For 10 point defects in crystals that contain sulfur we calculated the maximum atomic spin moment, defect formation energy, outward shift of the neighbours and maximum shift of a host atom with PBEsol, running the unnamed code, and the results are summarised below.

```
crystal     crystal structure                                             defect  max. spin moment of an atom (μB)  defect formation energy (eV)  mean outward shift of neighbours (Å)  max. shift of a host atom (Å)
NaCrS2                   R-3m                        S vacancy, cell of 27 atoms                               2.7                           3.3                                  0.04                          0.046
MgS                    P6_3mc         Mg vacancy (site 1 of 4), cell of 47 atoms                               0.3                           6.3                                  0.03                          0.077
ZnGa2S4                   I-4         Ga vacancy (site 2 of 2), cell of 34 atoms                               0.3                           5.5                                 -0.07                          0.077
Be4CdSe2S3                R3m   Be-on-S antisite (site 1 of 3), cell of 40 atoms                               0.3                           7.0                                  0.01                          0.193
AlGaS3                    R3c                 S-on-Al antisite, cell of 40 atoms                               0.2                           5.0                                  0.07                          0.220
CrCoS2Br2                   –                Co vacancy, sheet, cell of 35 atoms                               2.5                           1.9                                  0.14                          0.344
GaMo4S8                 F-43m   Ga-on-S antisite (4-fold site), cell of 26 atoms                               0.0                           3.3                                  0.07                          0.352
NbIr2BiS8                   –  Ir vacancy (site 2 of 2), sheet, cell of 35 atoms                               0.1                           3.9                                  0.12                          0.617
AlGaAg2S4                 I-4                 Ag-on-S antisite, cell of 32 atoms                               0.1                           3.6                                  0.24                          0.669
ScInCS                   P3m1                       In vacancy, cell of 35 atoms                               0.1                           4.0                                  1.07                          1.109
```

The outward shift of the neighbours ranges from -0.07 Å for the Ga vacancy in ZnGa2S4 to 1.07 Å for the In vacancy in ScInCS. On the whole, the maximum shift of a host atom is larger where the outward shift of the neighbours is larger. The tendency does not hold for the S vacancy in NaCrS2 against the Be-on-S antisite in Be4CdSe2S3: the outward shift of the neighbours is larger for the S vacancy in NaCrS2 (0.04 Å against 0.01 Å), whereas its maximum shift of a host atom is smaller (0.046 Å against 0.193 Å). The energies are for neutral defects, taking the pure elements as the source and sink of atoms.